Computed volume per atom, elastic constant C44 and elastic constant C33 of crystals that contain oxygen

Listed below are 11 crystals that contain oxygen with their volume per atom, elastic constant C44 and elastic constant C33, all calculated with SevenNet-l3i5+D3(BJ) in SevenNet.

```
crystal    structure  volume per atom (Å³)  C44 (GPa)  C33 (GPa)
LuAl3O6          R-3                  9.70         92     345.54
AlNO4         P3_221                 10.43         46     173.17
Cd2GeSnO6         R3                 11.63         70     184.38
ZrHfGe2O8      I-4m2                 11.84         81     430.44
BaGaBH2O3     P6_3/m                 12.26         30      97.30
NaYSn2O6      P4/mmm                 13.01         59     314.05
YInO3            R32                 13.88         57     174.89
LaY2ScO6          R3                 14.25         57     146.44
La2YScO6          R3                 14.59         55     130.64
Y3SbO6            R3                 14.82         45     103.79
Cs3RbO2         R-3m                 33.84          3      18.08
```

Values of volume per atom range from 9.70 Å³ for LuAl3O6 up to 33.84 Å³ for Cs3RbO2. Volume per atom and elastic constant C33 tend to move in opposite directions here: where the volume per atom is larger, the elastic constant C33 is usually lower. Consider NaYSn2O6 and AlNO4. Although the volume per atom of NaYSn2O6 is larger (13.01 Å³ against 10.43 Å³), its elastic constant C33 is higher: 314.05 GPa against 173.17 GPa. Similar volume per atom need not mean similar elastic constant C33: Cd2GeSnO6 (11.63 Å³, 184.38 GPa) and ZrHfGe2O8 (11.84 Å³, 430.44 GPa) show this.